# Volume per atom, formation energy and band gap across a set of crystals that contain selenium

The table below collects the volume per atom, formation energy and band gap of 8 crystals that contain selenium, all of them calculated with LDA in GPAW 26.7.0.

| crystal | structure | volume per atom (Å³) | formation energy (eV/atom) | band gap (eV) |
|---|---|---|---|---|
| In2Ag2Se3S | C2 | 25.4 | −0.3883 | 0.00 |
| ZnSe | rock salt | 17.6 | −0.4084 | 0.00 |
| WMoSe3S | Cm | 18.8 | −0.7754 | 0.75 |
| Cd2Hg2Te2SeS | Pmm2 | 29.2 | −0.3226 | 0.00 |
| VCu3Se3S | R3m | 19.6 | −0.5192 | 0.80 |
| GeSb2Te3Se | Imm2 | 29.0 | −0.0450 | 0.00 |
| LiAgSe | half-Heusler | 18.4 | −0.5705 | 0.00 |
| Hg2GeSe4 | I-4 | 25.1 | −0.2453 | 0.26 |

Of the crystals listed, Cd2Hg2Te2SeS has the largest volume per atom, 29.2 Å³, and ZnSe the smallest, at 17.6 Å³. The formation energy and the volume per atom tend to go together: where the formation energy is higher, the volume per atom is mostly larger as well. A departure from this tendency is seen for ZnSe and WMoSe3S. Of the two, ZnSe has the higher formation energy, −0.4084 eV/atom compared with −0.7754 eV/atom, whereas its volume per atom, 17.6 Å³, is smaller than the 18.8 Å³ of WMoSe3S.

Calculations with LDA commonly underestimate band gaps compared with measurement. Because LDA usually underestimates volumes slightly, the densities obtained with it are generally a little too high.